We have now calculated the bulk modulus and formation energy for 6 crystals that contain silver, using PBE in GPAW, and the results are collected in the table. The mean atomic mass is not a calculated result. It follows directly from the formula.

<table>
<tr><th>crystal</th><th>structure</th><th>bulk modulus (GPa)</th><th>formation energy (eV/atom)</th><th>mean atomic mass (u)</th></tr>
<tr><td>Ag3SI</td><td>R3</td><td>41.6</td><td>-0.1294</td><td>97</td></tr>
<tr><td>Ag2BrCl</td><td>P4/mmm</td><td>41.1</td><td>-0.2494</td><td>83</td></tr>
<tr><td>LaAg</td><td>CsCl type</td><td>51.4</td><td>-0.2652</td><td>123</td></tr>
<tr><td>Ag4I3Cl</td><td>Pm-3m</td><td>36.4</td><td>-0.3074</td><td>106</td></tr>
<tr><td>KIn2AgSe2</td><td>P-3m1</td><td>34.0</td><td>-0.5087</td><td>89</td></tr>
<tr><td>SrAgSeCl</td><td>P4/nmm</td><td>38.4</td><td>-1.4189</td><td>77</td></tr>
</table>

At the top end of the formation energy column is Ag3SI (-0.1294 eV/atom), and at the bottom end is SrAgSeCl (-1.4189 eV/atom). On the whole, the bulk modulus follows the formation energy upward, although some crystals may not fit the trend. The trend does not hold for Ag3SI compared with LaAg. With -0.1294 eV/atom against -0.2652 eV/atom, Ag3SI has the higher formation energy, but its bulk modulus of 41.6 GPa is lower than that of LaAg, which is 51.4 GPa.